Calculated outward shift of the neighbours, maximum shift of a host atom and gap between filled and empty levels of point defects in crystals that contain tungsten

We calculated the outward shift of the neighbours, maximum shift of a host atom and gap between filled and empty levels of 11 point defects in crystals that contain tungsten with r2SCAN+D3(BJ), using VASP 6.6.1, and collected the results in this table.

| crystal | crystal structure | defect | mean outward shift of neighbours (Å) | max. shift of a host atom (Å) | gap between filled and empty levels (eV) |
|---|---|---|---|---|---|
| W3MoS8 | Pmm2 | S-on-W antisite (site 1 of 3), cell of 24 atoms | 0.025 | 0.07 | 0.1 |
| WS2 | P6_3/mmc | W vacancy, cell of 23 atoms | 0.019 | 0.09 | 0.0 |
| W2Mo2TeS7 | P3m1 | S vacancy (site 1 of 7), cell of 35 atoms | 0.005 | 0.10 | 0.0 |
| W2TeSeS2 | P3m1 | W vacancy (next to 3 S and 3 Te), cell of 23 atoms | −0.013 | 0.34 | 0.0 |
| WMo3Se8 | P-6m2 | Se vacancy (site 3 of 4), cell of 35 atoms | −0.016 | 0.06 | 0.3 |
| WMoSeS3 | P3m1 | S-on-Se antisite, cell of 24 atoms | −0.021 | 0.02 | 1.0 |
| WMoSe2S2 | Cm | Se vacancy (site 2 of 4), cell of 23 atoms | −0.054 | 0.07 | 0.4 |
| W2Se3S | C2/m | S vacancy, cell of 23 atoms | −0.056 | 0.11 | 0.6 |
| W2SeS3 | P3m1 | Se vacancy, cell of 23 atoms | −0.065 | 0.08 | 0.6 |
| WSeS | P-6m2 | Se vacancy (site 2 of 2), cell of 35 atoms | −0.088 | 0.10 | 0.4 |
| W2Mo2Se7S | P3m1 | Se vacancy (site 4 of 7), cell of 35 atoms | −0.088 | 0.10 | 0.7 |

On the whole, a larger gap between filled and empty levels goes along with a smaller outward shift of the neighbours in this table. Not every pair fits. The gap between filled and empty levels of the S-on-Se antisite in WMoSeS3 is larger than that of the Se vacancy in WSeS (1.0 eV against 0.4 eV), and still the outward shift of the neighbours of the S-on-Se antisite in WMoSeS3 is larger (−0.021 Å against −0.088 Å). The mean outward shift of the neighbours is −0.050 Å across the 8 crystals that contain selenium, compared with 0.016 Å across the others.